# Table of Young's modulus and formation energy for crystals of space group Pmm2

Calculations with PET-OMAD-S in UPET 0.3.1 gave the Young's modulus and formation energy shown here for 14 crystals of space group Pmm2. Mean atomic mass: obtained from the formula, not computed.

<table>
<tr><th>crystal</th><th>mean atomic mass (u)</th><th>Young's modulus (GPa)</th><th>formation energy (eV/atom)</th></tr>
<tr><td>Pt3Ru5</td><td>136.3</td><td>351.33</td><td>0.06</td></tr>
<tr><td>In2Cd3Pt3</td><td>144.0</td><td>75.48</td><td>-0.19</td></tr>
<tr><td>AlGaSbAs</td><td>73.3</td><td>81.38</td><td>-0.22</td></tr>
<tr><td>AgPtW2</td><td>167.7</td><td>259.99</td><td>0.23</td></tr>
<tr><td>AlGaSbP</td><td>62.4</td><td>86.16</td><td>-0.24</td></tr>
<tr><td>MgZnHg2Te2Se2</td><td>113.0</td><td>37.59</td><td>-0.44</td></tr>
<tr><td>TiCu6W</td><td>76.6</td><td>177.60</td><td>0.12</td></tr>
<tr><td>Ga3InSbP3</td><td>67.3</td><td>83.94</td><td>-0.24</td></tr>
<tr><td>Al5GaAsP5</td><td>36.2</td><td>105.82</td><td>-0.51</td></tr>
<tr><td>Ti3VSi8</td><td>34.9</td><td>233.85</td><td>-0.61</td></tr>
<tr><td>Lu2Al3In3</td><td>96.9</td><td>85.95</td><td>-0.34</td></tr>
<tr><td>ZrNb3Si4</td><td>60.3</td><td>155.40</td><td>-0.47</td></tr>
<tr><td>TaNbW2C2N2</td><td>86.7</td><td>536.43</td><td>-0.75</td></tr>
<tr><td>AlGaSbN</td><td>58.1</td><td>87.47</td><td>-0.18</td></tr>
</table>

MgZnHg2Te2Se2 has the lowest Young's modulus in the table, at 37.59 GPa. The highest Young's modulus, 536.43 GPa, is found for TaNbW2C2N2. The data give no consistent trend of Young's modulus with mean atomic mass.

Not all of the crystals listed are necessarily obtainable, and calculations of this kind cannot decide this. Some exist only on paper.